Table of calculated maximum atomic spin moment and change in volume per atom for nitrogen-doped crystals

For 20 nitrogen-doped crystals, the maximum atomic spin moment and change in volume per atom were calculated with r2SCAN using the unnamed plane-wave code. The results are collected in the following table.

| crystal | crystal structure | defect | max. spin moment of an atom (μB) | change in volume (%) |
|---|---|---|---|---|
| La2Si2O7 | P2_1/m | N-doped, cell of 44 atoms | 0.53 | 0.931 |
| Ca2PtO4 | Pbam | N-doped, cell of 28 atoms | 0.55 | 0.238 |
| Mg2ZnO3 | P-3m1 | N-doped, cell of 54 atoms | 0.62 | 0.517 |
| HfO2 | Pbca | N-doped, cell of 48 atoms | 0.58 | 0.322 |
| PbO2 | Pbcn | N-doped, cell of 24 atoms | 0.89 | 1.266 |
| Ga3InO6 | Cm | N-doped, cell of 30 atoms | 0.66 | 0.825 |
| SiGeO4 | C222_1 | N-doped, cell of 24 atoms | 0.57 | 0.809 |
| HfTiO4 | P2_1/m | N-doped, cell of 24 atoms | 0.62 | 0.128 |
| CdSnO3 | R-3 | N-doped, cell of 40 atoms | 0.72 | 0.491 |
| Sc2O3 | R-3c | N-doped, cell of 40 atoms | 0.66 | 0.610 |
| LuScSi2O7 | C2 | N-doped, cell of 33 atoms | 0.53 | 0.887 |
| InBO3 | R-3c | N-doped, cell of 40 atoms | 0.45 | 0.587 |
| B4C | R-3m | N-doped, cell of 60 atoms | 0.37 | 0.126 |
| CsIO3 | R3m | N-doped, cell of 45 atoms | 0.63 | 0.446 |
| GaInCu2O4 | P-6m2 | N-doped, cell of 48 atoms | 0.18 | 0.116 |
| NiMoO4 | P2/c | N-doped, cell of 24 atoms | 1.60 | -0.666 |
| ScAlIn2O6 | P-6m2 | N-doped, cell of 30 atoms | 0.65 | 0.573 |
| CsFeS2 | Immm | N-doped, cell of 32 atoms | 3.30 | -2.129 |
| CaIrO3 | Cmcm | N-doped, cell of 30 atoms | 0.48 | 0.199 |
| Li2MnO3 | C2/m | N-doped, cell of 36 atoms | 2.48 | 0.516 |

The change in volume per atom ranges from -2.129 % for N-doped CsFeS2 to 1.266 % for N-doped PbO2. The change in volume per atom and the maximum atomic spin moment do not appear to be related in any systematic way here. Dividing the table into the 3 crystals that contain silicon and the remainder gives mean changes in volume per atom of 0.876 % and 0.245 %, respectively.